**Results for single layers: density of states near the Fermi level, mean nearest-neighbour distance and work function**

The table lists 8 single layers together with their density of states near the Fermi level, mean nearest-neighbour distance and work function. All values were calculated with PBEsol in Quantum ESPRESSO.

| crystal | DOS within 0.2 eV of the Fermi level (states/eV per atom) | mean nearest-neighbour distance (Å) | work function (eV) |
|---|---|---|---|
| LiC12 | 0.2 | 1.50 | 3.422 |
| AuC12 | 0.1 | 1.56 | 4.596 |
| Pt2WO6 | 0.8 | 2.00 | 7.087 |
| TiMoSe2S2 | 0.5 | 2.44 | 5.177 |
| Ti2Se3S | 0.2 | 2.46 | 5.410 |
| V3Se4 | 1.0 | 2.49 | 4.995 |
| PtMoSe4 | 0.8 | 2.52 | 4.730 |
| CoBr2 | 1.7 | 2.53 | 5.597 |

On the whole, a larger mean nearest-neighbour distance goes with a higher density of states near the Fermi level in this table. A few crystals may not follow this. Ti2Se3S and Pt2WO6 go against this tendency. Ti2Se3S has the larger mean nearest-neighbour distance of the two (2.46 Å and 2.00 Å), but its density of states near the Fermi level of 0.2 states/eV per atom is lower than that of Pt2WO6, which is 0.8 states/eV per atom.